## Table of computed minimum optical phonon frequency, density and mean nearest-neighbour distance for crystals of space group P6_3mc

Below we give the minimum optical phonon frequency, density and mean nearest-neighbour distance for 16 crystals of space group P6_3mc, as calculated with MACE-MPA-0 in MACE.

\begin{tabular}{lrrr}
\hline
crystal & min. optical phonon at Γ (cm⁻¹) & density (g/cm³) & mean nearest-neighbour distance (Å) \\
\hline
SnSiO4 & -133.4 & 2.55 & 1.67 \\
SiC & 186.3 & 3.15 & 1.90 \\
SrMnS3 & 13.3 & 3.81 & 2.53 \\
Mg2HgS3 & 21.4 & 3.90 & 2.49 \\
CuS & 26.2 & 4.40 & 2.27 \\
CdS & 18.5 & 4.56 & 2.57 \\
MoSiC2 & 80.6 & 5.28 & 1.92 \\
Zn2CuO3 & 35.4 & 5.49 & 1.98 \\
GeC & 108.5 & 5.67 & 2.00 \\
MnPbS3 & -87.1 & 5.82 & 2.47 \\
MgCu6O4 & -107.9 & 6.08 & 2.00 \\
SnC & 58.0 & 6.72 & 2.19 \\
CoAgO2 & -47.9 & 7.51 & 2.11 \\
MgAg6O4 & -59.7 & 7.65 & 2.19 \\
AlTlCO & 35.0 & 7.81 & 2.04 \\
ZrAlWC & 55.6 & 8.76 & 2.32 \\
\hline
\end{tabular}

The table spans density values between 2.55 g/cm³, for SnSiO4, and 8.76 g/cm³, for ZrAlWC. Across the table, the density gives no clear indication of the mean nearest-neighbour distance. We split the table into the 3 crystals that contain silicon and the others. Their mean density is 3.66 g/cm³ and 6.01 g/cm³, respectively. Negative values in the table stand for imaginary frequencies. Where one appears, the structure does not remain stable in this form.